### Computed distance to the site's neighbours and change in volume per atom of point defects in crystals that contain ruthenium

The table gives distance to the site's neighbours and change in volume per atom of 13 point defects in crystals that contain ruthenium. These are calculated values, obtained with MACE-MPA-0 in MACE.

```
crystal	crystal structure	defect	mean distance to neighbours (Å)	change in volume (%)
Sr2LaRuO6	R-3	Sc-doped, cell of 40 atoms	2.14	-4.1
LaRu4P12	Im-3	Co-doped, cell of 34 atoms	2.29	-1.2
V15Ru	Pm-3m	Cr-doped, cell of 32 atoms	2.56	-0.5
VRu	CsCl type	25% Mn	2.60	0.1
TiAlRu2	Heusler	Fe-doped, cell of 32 atoms	2.65	-0.6
CoNiPtRu	P4mm	12.5% Cu	2.65	0.2
Ni3Pt2Ru	C2/m	8.33% Cu	2.67	0.3
Ru6WMo	P-6m2	Co-doped, cell of 24 atoms	2.71	-1.1
Al7Cu2Ru5	P4/mmm	14.3% Ge	2.77	0.3
Al2Ru	I4/mmm	Cu-doped, cell of 27 atoms	2.79	0.3
RuTe2	Pa-3	Bi-doped, cell of 24 atoms	2.80	1.2
MgZrGaRu	F-43m	Sc-doped, cell of 32 atoms	2.80	-0.1
Ti5Al10Ru	P4mm	10% Hf	2.84	0.8
```

In most cases, a larger distance to the site's neighbours goes with a larger change in volume per atom. Co-doped Ru6WMo and VRu with 25% Mn do not fit. With 2.71 Å against 2.60 Å, Co-doped Ru6WMo has the larger distance to the site's neighbours. Its change in volume per atom, −1.1 %, is nonetheless smaller than that of VRu with 25% Mn, 0.1 %. The same kind of exception occurs for Sc-doped MgZrGaRu and Ni3Pt2Ru with 8.33% Cu. Sc-doped MgZrGaRu has the larger distance to the site's neighbours, 2.80 Å compared with 2.67 Å. Its change in volume per atom, however, is smaller, −0.1 % compared with 0.3 %.